For 6 selenium-doped crystals that contain chlorine, the table gives the substitution energy and distance to the site's neighbours. The calculations used PET-OMat-S+D3(BJ) as implemented in UPET 0.3.1.

| crystal | crystal structure | defect | substitution energy (eV) | mean distance to neighbours (Å) |
|---|---|---|---|---|
| BeCl2 | Ibam | Se-doped, cell of 30 atoms | 3.038 | 2.17 |
| CsICl2 | R-3m | Se-doped, cell of 32 atoms | 1.597 | 2.42 |
| Rb2AgMoCl6 | Fm-3m | Se-doped, cell of 30 atoms | 2.051 | 2.48 |
| Cs2YAgCl6 | Fm-3m | Se-doped, cell of 30 atoms | 3.123 | 2.64 |
| Na2HCl | R-3m | Se-doped, −0.8% biaxial strain in the (0001) plane, cell of 28 atoms | 3.224 | 2.75 |
| KCl | rock salt | Se-doped, cell of 32 atoms | 3.474 | 3.17 |

In general, a larger distance to the site's neighbours goes with a higher substitution energy, with some exceptions. An exception is Se-doped CsICl2. Its distance to the site's neighbours is larger than that of Se-doped BeCl2 (2.42 Å against 2.17 Å), but its substitution energy is lower: 1.597 eV against 3.038 eV. Se-doped KCl has the largest distance to the site's neighbours, at 3.17 Å, and Se-doped BeCl2 the smallest, at 2.17 Å.

Defect energies are given for neutral defects, with atoms exchanged with the pure elements.